The following table gives volume per atom and density for 10 crystals of space group R-3m, as calculated by VASP 6.6.1 at the PBE level. The column for mean atomic mass is computed from the formula alone.

```
crystal   volume per atom (Å³)  mean atomic mass (u)  density (g/cm³)
Be2Si3                    12.8                    20             2.65
MgSnO2                    12.9                    44             5.65
Zr2Zn2N3                  12.3                    51             6.84
Ge2N                      15.7                    53             5.61
SbS2                      25.2                    62             4.09
CuSbSe4                   22.9                    84             6.06
KLa                       46.1                    89             3.20
Sb2Se3                    29.2                    96             5.47
Au2I                      25.3                   174            11.39
AuIr                      16.0                   195            20.17
```

The largest value of volume per atom belongs to KLa (46.1 Å³), the smallest to Zr2Zn2N3 (12.3 Å³). In most cases, the larger the volume per atom, the higher the mean atomic mass. KLa and AuIr do not follow this tendency. The volume per atom of KLa is larger (46.1 Å³ vs. 16.0 Å³), yet its mean atomic mass is lower than that of AuIr (89 u vs. 195 u). Ge2N and AuIr have nearly the same volume per atom (15.7 Å³ and 16.0 Å³) but clearly different mean atomic mass (53 u and 195 u).

With PBE, calculated volumes are typically a little too large and densities a little too small.